For 6 crystals of space group I4mm that contain molybdenum, mean nearest-neighbour distance and density were computed with LAMMPS 22 Jul 2025 at the EAM level and are collected below. The formula alone determines the mean atomic mass listed in the table.

```
crystal     mean nearest-neighbour distance (Å)  mean atomic mass (u)  density (g/cm³)
Au6Pt6W3Mo                               2.8093                 187.5             18.7
Au3Pt3WMo                                2.8026                 182.0             18.2
Au6Pt6WMo3                               2.7985                 176.5             17.7
Ta2W2Mo                                  2.7685                 165.1             16.5
TaWMo                                    2.7673                 153.6             15.5
Ta2WMo2                                  2.7673                 147.5             14.8
```

The data show a tendency for mean nearest-neighbour distance to be larger where mean atomic mass is higher.